# Calculated values for point defects in crystals that contain silicon, maximum gap near the Fermi level and maximum atomic spin moment

This memo covers 9 point defects in crystals that contain silicon. Their maximum gap near the Fermi level and maximum atomic spin moment come from LDA calculations run in SIESTA 5.4.2 and are given in the table that follows. Keep in mind that the geometries come from an earlier relaxation with PBE.

| crystal | crystal structure | defect | max. gap near the Fermi level (eV) | max. spin moment of an atom (μB) |
|---|---|---|---|---|
| Mg2SiO4 | spinel | Al-doped, cell of 56 atoms | 4.6 | 0.1 |
| HfSiO4 | F-43m | In-doped, cell of 24 atoms | 4.5 | 0.1 |
| ZrHfSi2O8 | I-4m2 | B-doped, cell of 48 atoms | 4.2 | 0.2 |
| Si3N4 | P31c | Si vacancy (site 2 of 2), cell of 27 atoms | 3.4 | 0.7 |
| WSiO4 | I-4m2 | Al-doped, cell of 24 atoms | 2.3 | 0.7 |
| Sc2Si2O7 | C2/m | Sb-doped, cell of 33 atoms | 2.0 | 0.3 |
| Si3Ge3N8 | Cc | V-doped, cell of 28 atoms | 1.6 | 0.9 |
| Mg2SiSnN4 | I-4 | C-doped, cell of 32 atoms | 1.3 | 0.6 |
| CrSiTe3 | – | Cr-on-Si antisite, sheet, cell of 30 atoms | 0.2 | 3.1 |

The table shows an inverse tendency between maximum atomic spin moment and maximum gap near the Fermi level. A larger maximum atomic spin moment mostly comes with a smaller maximum gap near the Fermi level. The Si vacancy in Si3N4 and Sb-doped Sc2Si2O7 go against this tendency. The maximum atomic spin moment of the Si vacancy in Si3N4 (0.7 μB) is larger than that of Sb-doped Sc2Si2O7 (0.3 μB), yet its maximum gap near the Fermi level (3.4 eV) is larger than the maximum gap near the Fermi level of Sb-doped Sc2Si2O7 (2.0 eV). For the 5 crystals that contain oxygen, the mean maximum atomic spin moment comes to 0.3 μB. For all others it comes to 1.3 μB.